The table below lists the calculated density of states near the Fermi level and work function of 6 films with (100) faces that contain silicon, obtained with optB88-vdW in CP2K 2026.2. The geometries were taken from an earlier relaxation carried out with PBE.

```
crystal	crystal structure	film	DOS within 0.2 eV of the Fermi level (states/eV per atom)	work function (eV)
TiPtSi2(100)	Pmn2_1	8.1 Å	0.479	4.69
NiIrSi2(100)	Pmn2_1	12.2 Å	0.330	5.13
WMoSi4(100)	C2/m	3.9 Å	1.138	4.69
MoSiGe(100)	I4mm	4.9 Å	0.554	4.91
NbW2Si6(100)	C2/m	16.0 Å	0.429	4.48
Ti2Si3Ge(100)	C2	4.2 Å	0.641	4.52
```

For these crystals, the density of states near the Fermi level and the work function appear to vary independently of each other.